# Films that contain arsenic: ionisation energy, band gap and mean nearest-neighbour distance

Below are 12 films that contain arsenic with their ionisation energy, band gap and mean nearest-neighbour distance. Each value was calculated in the unnamed plane-wave code with PBEsol.

| crystal | crystal structure | film | ionisation energy (eV) | band gap (eV) | mean nearest-neighbour distance (Å) |
|---|---|---|---|---|---|
| PaSbAs(100) | – | 9 Å, As at the surface | 4.4 | 0.185 | 2.874 |
| AlGa2BAs4(11-20) | P3m1 | 5.8 Å | 5.1 | 0.193 | 2.287 |
| Al4GaAs5(010) | Cm | 6.0 Å | 5.3 | 0.210 | 2.442 |
| Ga3In3Sb2As4(010) | Cm | 19.2 Å | 4.5 | 0.273 | 2.536 |
| In2CuAsSe2(100) | I-4m2 | 8.4 Å | 4.7 | 0.289 | 2.492 |
| Cd4As2S(11-20) | P3m1 | 11.1 Å | 5.0 | 0.488 | 2.507 |
| ZnInAsTe(11-20) | R3m | 10.7 Å | 5.0 | 0.803 | 2.517 |
| Ga2AsP(110) | I-42d | 17.7 Å | 5.1 | 0.853 | 2.370 |
| In5Sb2AsP2(11-20) | R3m | 8.7 Å | 4.9 | 0.888 | 2.615 |
| Al3InBAs5(11-20) | R3m | 7.9 Å | 5.1 | 0.891 | 2.341 |
| AlGa3As2P2(010) | Cm | 7.9 Å | 5.3 | 1.044 | 2.361 |
| In2AsN(11-20) | P3m1 | 3.9 Å | 5.2 | 1.393 | 2.183 |

Crystals with a larger mean nearest-neighbour distance mostly have a lower ionisation energy. There are exceptions. Al4GaAs5(010) is an exception. Its mean nearest-neighbour distance is larger than that of AlGa2BAs4(11-20) (2.442 Å against 2.287 Å). Yet its ionisation energy is higher: 5.3 eV against 5.1 eV. The largest mean nearest-neighbour distance belongs to PaSbAs(100) (2.874 Å). The smallest mean nearest-neighbour distance belongs to In2AsN(11-20) (2.183 Å).